## Table: formation energy and mean nearest-neighbour distance of crystals that contain tungsten

Below are 13 crystals that contain tungsten. Their formation energy and mean nearest-neighbour distance come from calculations with PET-OMat-S, run in UPET 0.3.1.

```
crystal,structure,formation energy (eV/atom),mean nearest-neighbour distance (Å)
WMo3,P-1,-0.006,2.740
NbCo6W,P4/mmm,-0.108,2.532
W2MoSi6,Fmmm,-0.384,2.608
Ru2W,I4/mmm,0.279,2.621
WSi3C4,P-43m,0.197,1.933
Ta2WGe3,Cmcm,0.315,2.585
Al5W,P6_322,-0.150,2.759
CrGa8W,C2/m,0.093,2.638
CrCo10W,Cm,0.055,2.458
Cr2WMoN4,Fmm2,-0.434,2.098
CrWN,P4/nmm,-0.183,2.068
WB4,Immm,-0.080,1.880
ZrWSi,P3m1,0.031,2.539
```

The mean nearest-neighbour distance does not follow the formation energy in any obvious way. Neither one rises or falls with the other across the table.